**Surface energy and mean nearest-neighbour distance for a set of films with (110) faces that contain nitrogen**

The table below holds the surface energy and mean nearest-neighbour distance for 18 films with (110) faces that contain nitrogen. All values are computed with SevenNet-0 in SevenNet.

| crystal | crystal structure | film | surface energy (J/m²) | mean nearest-neighbour distance (Å) |
|---|---|---|---|---|
| TiN(110) | rock salt | 9.0 Å | 2.5 | 2.053 |
| BN(110) | zinc blende | 5.1 Å | 2.3 | 1.490 |
| BeSiN2(110) | I-42d | 5.8 Å | 2.2 | 1.670 |
| AlN(110) | zinc blende | 6.2 Å | 2.2 | 1.838 |
| Nb2Cr2CN(110) | P4mm | 6.4 Å | 2.0 | 2.015 |
| Si2N2O(110) | Cmc2_1 | 9.4 Å | 1.8 | 1.662 |
| Ti2CN(110) | P4/mmm | 6.4 Å | 1.6 | 2.079 |
| ZrHfCN(110) | P4/mmm | 4.6 Å | 1.3 | 2.173 |
| Hf2TiN3(110) | I4/mmm | 4.5 Å | 1.3 | 2.031 |
| HfTi2N2O(110) | I4mm | 8.6 Å | 1.2 | 2.057 |
| ZrHfN2(110) | P4/mmm | 4.6 Å | 1.1 | 2.151 |
| FeN(110) | zinc blende | 5.9 Å | 1.1 | 1.763 |
| Nb4CrN5(110) | I4/mmm | 8.6 Å | 1.0 | 2.085 |
| Ti2N2O(110) | Cmc2_1 | 5.1 Å | 0.9 | 1.824 |
| Sc3Al2N5(110) | I4/mmm | 6.5 Å | 0.9 | 2.067 |
| ScInN2(110) | P4/mmm | 6.8 Å | 0.8 | 2.258 |
| Y2Sc2InN5(110) | I4/mmm | 9.5 Å | 0.8 | 2.258 |
| YInN2(110) | P4/mmm | 4.8 Å | 0.8 | 2.350 |

Although Nb2Cr2CN(110) (2.015 Å) and Hf2TiN3(110) (2.031 Å) are close in mean nearest-neighbour distance, their surface energy differs clearly, with 2.0 J/m² for Nb2Cr2CN(110) against 1.3 J/m² for Hf2TiN3(110). Crystals with a larger mean nearest-neighbour distance mostly have a lower surface energy. Compare Ti2CN(110) with Ti2N2O(110). With 2.079 Å against 1.824 Å, Ti2CN(110) has a larger mean nearest-neighbour distance, yet its surface energy of 1.6 J/m² is higher than the 0.9 J/m² of Ti2N2O(110).